**Calculated energy above the bulk, density of states near the Fermi level and net spin moment per atom of sheets that contain vanadium**

The energy above the bulk, density of states near the Fermi level and net spin moment per atom of 12 sheets that contain vanadium were calculated with PBE+D3(BJ), using GPAW 26.7.0, and are collected in the table.

```
crystal,form,energy above the bulk (J/m²),DOS within 0.2 eV of the Fermi level (states/eV per atom),net moment per atom (μB)
VBrClO,3 layers,0.28,0.36,0.25
VPtSe3S,2 layers,0.63,0.38,0.16
VAlTe2Se2,2 layers,0.56,0.48,0.14
HfVTe4,2 layers,0.62,0.50,0.23
VPtTe2Se2,2 layers,0.68,0.52,0.14
TiVTe2Se2,2 layers,0.63,0.54,0.22
TiVS4,2 layers,0.61,0.56,0.08
ZrVAs2Cl2,single layer,0.45,0.57,0.16
TiVTe4,2 layers,0.67,0.57,0.20
VTe2,2 layers,0.66,0.65,0.23
VAsBr,3 layers,0.70,0.79,0.21
VCl3,single layer,0.23,0.98,0.50
```

No clear link between the density of states near the Fermi level and the net spin moment per atom can be seen here.